Below you find the band gaps for 7 crystals that contain titanium. The numbers are calculated values. We used LDA+U in VASP 6.6.1. We did not relax the structures with the same method. That step was done with PBEsol. The mean atomic mass is listed for comparison. It is worked out from the formula alone.

```
crystal      structure  mean atomic mass (u)  band gap (eV)
MgTi2O5           Cmcm                 25.00            3.4
BaSrHfTiO6        Pmm2                 54.73            2.7
Sr2TiO4         I4/mmm                 41.01            2.5
ZrTiPb2O6         P4mm                 64.95            2.3
SrHfTiSnO6        Pmm2                 52.87            1.8
Sr3ZrTiRuO9       P3m1                 43.13            0.0
HfTi2WO8          Pmm2                 48.84            0.0
```

There is no clear link between the mean atomic mass and the band gap here.